Below are calculated maximum atomic spin moment and maximum gap near the Fermi level for 7 chlorine-doped crystals. Method: r2SCAN, program: the unnamed code. The crystal structures were relaxed with PBEsol beforehand.

```
crystal	crystal structure	defect	max. spin moment of an atom (μB)	max. gap near the Fermi level (eV)
NiS2O8	R3	Cl-doped, cell of 33 atoms	1.1	0.2
Ni3TeO6	R3	Cl-doped, cell of 40 atoms	1.6	0.5
NbVO5	Cc	Cl-doped, cell of 28 atoms	0.6	1.5
GeTe2O6	P2_1/c	Cl-doped, cell of 36 atoms	0.1	1.9
Li7BiO6	R3	Cl-doped, cell of 28 atoms	0.2	2.1
TiSiO4	P2	Cl-doped, cell of 36 atoms	0.3	3.5
TaAlO4	C2/m	Cl-doped, cell of 36 atoms	0.2	3.8
```

The maximum gap near the Fermi level runs from 0.2 eV for Cl-doped NiS2O8 up to 3.8 eV for Cl-doped TaAlO4. There is a rough inverse trend. A larger maximum gap near the Fermi level usually comes with a smaller maximum atomic spin moment. Compare Cl-doped TiSiO4 and Cl-doped GeTe2O6: Cl-doped TiSiO4 has a maximum gap near the Fermi level of 3.5 eV and Cl-doped GeTe2O6 one of 1.9 eV, so Cl-doped TiSiO4 has the larger maximum gap near the Fermi level. Its maximum atomic spin moment is larger, though: 0.3 μB for Cl-doped TiSiO4, 0.1 μB for Cl-doped GeTe2O6.